Density of states near the Fermi level, degree of spin polarisation near the Fermi level and maximum atomic spin moment across crystals that contain palladium

The table lists the density of states near the Fermi level, degree of spin polarisation near the Fermi level and maximum atomic spin moment of 7 crystals that contain palladium, calculated with PW91 in SIESTA. Before these runs, PBEsol relaxes each crystal structure. The calculations do not produce the mean atomic mass. The formula determines it.

```
crystal      structure  DOS within 0.2 eV of the Fermi level (states/eV per atom)  degree of spin polarisation (%)  max. spin moment of an atom (μB)  mean atomic mass (u)
CoPdPt            P3m1                                                       1.04                             66.5                             1.987                120.14
Co6Pd             C2/m                                                       1.02                             74.3                             1.720                 65.72
Fe2Co3Pd3         R-3m                                                       0.96                             71.7                             2.990                 75.97
FePd3       Cu3Au type                                                       0.72                             43.4                             3.364                 93.78
Fe2PdPt           Pmmm                                                       0.64                             50.6                             2.939                103.30
Fe2CoNi4Pd        Pmmm                                                       0.60                             53.1                             2.843                 63.98
MnPdTe2          P-3m1                                                       0.47                             25.7                             3.808                104.14
```

A larger maximum atomic spin moment usually goes with a lower degree of spin polarisation near the Fermi level in this set. Fe2Co3Pd3 and Fe2CoNi4Pd go the other way. Fe2Co3Pd3 has the larger maximum atomic spin moment, 2.990 μB against 2.843 μB, and still its degree of spin polarisation near the Fermi level is higher, 71.7 % against 53.1 %. Similar maximum atomic spin moments, 2.990 μB for Fe2Co3Pd3 and 2.939 μB for Fe2PdPt, go with distinct degrees of spin polarisation near the Fermi level, 71.7 % and 50.6 %. The maximum atomic spin moment ranges from 1.720 μB for Co6Pd up to 3.808 μB for MnPdTe2. The 4 crystals that contain cobalt have a mean maximum atomic spin moment of 2.385 μB, the others 3.370 μB.